Silicon-doped crystals, distance to the site's neighbours, change in volume per atom and substitution energy

The table lists distance to the site's neighbours, change in volume per atom and substitution energy for 11 silicon-doped crystals, calculated with PBE in VASP 6.6.1.

\begin{tabular}{lrrrrr}
\hline
crystal & crystal structure & defect & mean distance to neighbours (Å) & change in volume (\%) & substitution energy (eV) \\
\hline
Ag3AsO4 & P-43n & Si-doped, cell of 32 atoms & 1.665 & -2.555 & -3.394 \\
GaInCu2O4 & P-3m1 & Si-doped, cell of 32 atoms & 1.885 & -0.375 & -0.237 \\
AlInB2P4 & R3m & Si-doped, cell of 32 atoms & 2.347 & 2.762 & 0.007 \\
Cu6As2P3Br3 & R3 & Si-doped, cell of 28 atoms & 2.380 & 0.723 & 0.287 \\
Sb & R-3m & Si-doped, cell of 32 atoms & 2.726 & -2.041 & 0.693 \\
AlIn5Sb4As2 & P3m1 & Si-doped, cell of 48 atoms & 2.608 & -1.183 & 0.878 \\
GaInAsP & Pm & Si-doped, cell of 24 atoms & 2.529 & -0.434 & 1.347 \\
GaAl3As4 & Pm & Si-doped, cell of 32 atoms & 2.439 & -0.116 & 1.450 \\
Al3InAs2P2 & Pm & Si-doped, +2.4\% biaxial strain in the (001) plane, cell of 32 atoms & 2.516 & 0.115 & 1.959 \\
ScAlO3 & R3c & Si-doped, cell of 40 atoms & 1.833 & -0.713 & 3.634 \\
ZrHfO4 & Cmmm & Si-doped, cell of 24 atoms & 1.877 & -4.672 & 4.254 \\
\hline
\end{tabular}

The substitution energy of Si-doped ZrHfO4, 4.254 eV, is the highest in the table. That of Si-doped Ag3AsO4, -3.394 eV, is the lowest. No clear connection between substitution energy and change in volume per atom is apparent here.

Defect energies are for neutral defects, with atoms exchanged with the pure elements.